The effective hole mass and minimum direct gap given below for 12 crystals that contain aluminium were obtained from LDA calculations performed with GPAW. All calculations used structures that had been relaxed beforehand with PBE. We note that the mean atomic mass follows from the composition and was not computed.

| crystal | mean atomic mass (u) | hole mass (mₑ) | minimum direct gap (eV) |
|---|---|---|---|
| AlGa2InP4 (Pm) | 51 | 0.24 | 1.10 |
| Al4Sb3As (P-4m2) | 69 | 0.15 | 0.78 |
| SrHfAl2O6 (P-3m1) | 42 | 1.43 | 2.72 |
| AlAgTe2 (I-42d) | 98 | 0.21 | 0.84 |
| Al3SbAs2 (P3m1) | 59 | 0.21 | 0.38 |
| Sc3AlO6 (Cm) | 26 | 2.46 | 3.67 |
| Al10SbAsP8 (Pm) | 36 | 0.31 | 0.37 |
| Al3Ga3AsP5 (P1) | 43 | 0.24 | 1.50 |
| Al2GaP3 (Cc) | 36 | 0.29 | 1.85 |
| AlAgSe2 (I-42d) | 73 | 0.31 | 0.87 |
| ScAlGa2O6 (Cm) | 31 | 2.45 | 2.68 |
| Al4SbAsP2 (Cm) | 46 | 0.24 | 0.85 |

On the whole, the effective hole mass tends to be smaller where the mean atomic mass is higher. The trend does not hold for AlAgSe2 and Al3Ga3AsP5. The mean atomic mass is higher for AlAgSe2 (73 u) than for Al3Ga3AsP5 (43 u), but the effective hole mass of AlAgSe2, 0.31 mₑ, is larger than the 0.24 mₑ of Al3Ga3AsP5. Sc3AlO6 shows the largest effective hole mass of all entries, 2.46 mₑ. At the other end of the range lies Al4Sb3As, with 0.15 mₑ. The 3 crystals that contain oxygen have a mean effective hole mass of 2.11 mₑ, compared with 0.24 mₑ for the remainder.